For 15 crystals that contain selenium, the table gives the volume per atom and band gap calculated with PBE in Quantum ESPRESSO.

| crystal | structure | volume per atom (Å³) | band gap (eV) |
|---|---|---|---|
| RbBiP2Se6 | P2_1 | 30.53 | 1.90 |
| Mg3Zn3TeSe3S2 | P31m | 25.00 | 1.62 |
| Cd3PbTe2Se2 | Pm | 35.28 | 0.97 |
| Na2Li2SeS3 | P3m1 | 20.52 | 0.86 |
| ZnSe2 | Pa-3 | 21.47 | 0.72 |
| ZnCd3Se4 | P-43m | 28.09 | 0.58 |
| CdSe2 | Pa-3 | 25.61 | 0.57 |
| Pb2SeS | Pmm2 | 28.74 | 0.47 |
| Zn4Se3O | P-43m | 20.22 | 0.29 |
| HgPbSe2 | I4/mcm | 26.17 | 0.18 |
| Hg4Se3S | P-43m | 29.76 | 0.00 |
| Ba3WSe6 | Fm-3m | 33.43 | 0.00 |
| GeSe2 | rutile | 24.43 | 0.00 |
| Zn2SeO | P-4m2 | 17.19 | 0.00 |
| AuSbTeSe | P3m1 | 26.33 | 0.00 |

Volume per atom ranges from 17.19 Å³ for Zn2SeO to 35.28 Å³ for Cd3PbTe2Se2. Band gap shows no clear dependence on volume per atom here.